The table below lists Debye temperature and elastic constant C44 for 12 crystals of space group I4/mmm. All values were calculated at the SevenNet-l3i5 level with SevenNet.

```
crystal      elastic Debye temperature (K)  C44 (GPa)
LaPt2Si2                             234.6         50
Al4Co2RhRu                           487.4         92
TiTa2Cr2C5                           607.5         99
SnPb4Se5                             181.2         13
Zr2HfCN2                             562.1        120
Mg4Sb2O                              281.4         18
Sc2AlN3                              863.4        157
K2CaF4                               361.4         18
Ag8Sn                                154.1         17
Sr2Ti2P2OF2                          391.3         34
TiTa2Mo2C5                           524.3         80
HfTa2C3                              504.4        130
```

Sc2AlN3 has the highest elastic constant C44 in this set (157 GPa). The lowest value is that of SnPb4Se5 (13 GPa). There is a tendency for the elastic constant C44 to be higher in crystals whose Debye temperature is higher, with some exceptions.

TiTa2Cr2C5 and HfTa2C3 do not follow this tendency. TiTa2Cr2C5 has the higher Debye temperature (607.5 K against 504.4 K), but its elastic constant C44 (99 GPa) is lower than that of HfTa2C3 (130 GPa). The same inconsistency appears for K2CaF4 relative to LaPt2Si2. K2CaF4 has the higher Debye temperature (361.4 K vs. 234.6 K), whereas its elastic constant C44 is lower (18 GPa vs. 50 GPa).